This entry records defect formation energy and maximum shift of a host atom of 15 point defects in crystals that contain tellurium. The values were calculated with PET-OMat-S+D3(BJ), using UPET.

| crystal | crystal structure | defect | defect formation energy (eV) | max. shift of a host atom (Å) |
|---|---|---|---|---|
| BiSb3Te5Se | Cm | Sb interstitial, cell of 31 atoms | 1.63 | 0.9 |
| BiSbTe3 | Pmc2_1 | Bi vacancy (site 2 of 2), cell of 39 atoms | 1.67 | 1.3 |
| Bi3SbTe6 | – | Bi vacancy (site 3 of 3), sheet, cell of 19 atoms | 1.96 | 2.1 |
| In2HgTe4 | I-4 | Ne interstitial, cell of 36 atoms | 1.00 | 0.3 |
| ScSbTe2Se | R3m | Te interstitial, cell of 36 atoms | 2.12 | 1.4 |
| Sb2Te3 | R-3m | Sb vacancy, −1% biaxial strain in the (0001) plane, cell of 34 atoms | 1.09 | 0.2 |
| Bi4Te3Se3 | R3m | Te-on-Bi antisite (site 3 of 4), cell of 30 atoms | 1.11 | 0.1 |
| Sr2Li2TeC | Pmn2_1 | Te interstitial, cell of 25 atoms | −0.58 | 1.5 |
| BiSb3Te3S3 | – | Bi-on-Te antisite (site 2 of 3), sheet, cell of 20 atoms | 0.72 | 0.2 |
| BiSb3Te3Se3 | R3m | Se vacancy (site 3 of 3), cell of 29 atoms | 2.00 | 0.5 |
| GaInTe2 | – | Te vacancy (next to 3 Ga), sheet, cell of 35 atoms | 2.57 | 0.4 |
| Hf4TeSe6S | Pm | Se vacancy (site 2 of 6), cell of 23 atoms | 3.68 | 0.1 |
| MgCdTe2 | P-4m2 | Te interstitial, cell of 33 atoms | 1.39 | 1.4 |
| Sb2Te2S | R3m | S-on-Sb antisite (3-fold site), cell of 35 atoms | 1.36 | 0.4 |
| GaIn3TeSe3 | P3m1 | Ga-on-Te antisite, cell of 32 atoms | 1.70 | 0.3 |

At the top of the range in defect formation energy stood the Se vacancy in Hf4TeSe6S with 3.68 eV, and at the bottom the Te interstitial in Sr2Li2TeC with −0.58 eV. In this set, maximum shift of a host atom and defect formation energy appeared unrelated. Each defect was neutral, and its energy was calculated for exchange of atoms with the pure elements.